The table lists band gap and electron affinity for 7 films with (100) faces, calculated with HSE06@PBE in GPAW. Geometries come from an earlier relaxation with LDA.

| crystal | crystal structure | film | band gap (eV) | electron affinity (eV) |
|---|---|---|---|---|
| NaAg2SbS4(100) | I-42m | 12.1 Å | 2.0 | 4.1 |
| Ga2O3(100) | – | 12 Å, Ga at the surface | 4.2 | 4.1 |
| MgZnF4(100) | Cmmm | 6.5 Å | 7.1 | 4.0 |
| Ga3AsP2(100) | I-4m2 | 7.7 Å | 1.7 | 3.8 |
| AlGaO3(100) | C2/m | 17.3 Å | 5.2 | 2.9 |
| Zn3SeS2(100) | Imm2 | 3.8 Å | 3.9 | 2.8 |
| ZrO2(100) | P4_2/nmc | 5.3 Å | 4.3 | 1.4 |

In this set, electron affinity does not follow band gap in any clear way. Of all entries, MgZnF4(100) has the largest band gap, 7.1 eV, and Ga3AsP2(100) the smallest band gap, 1.7 eV.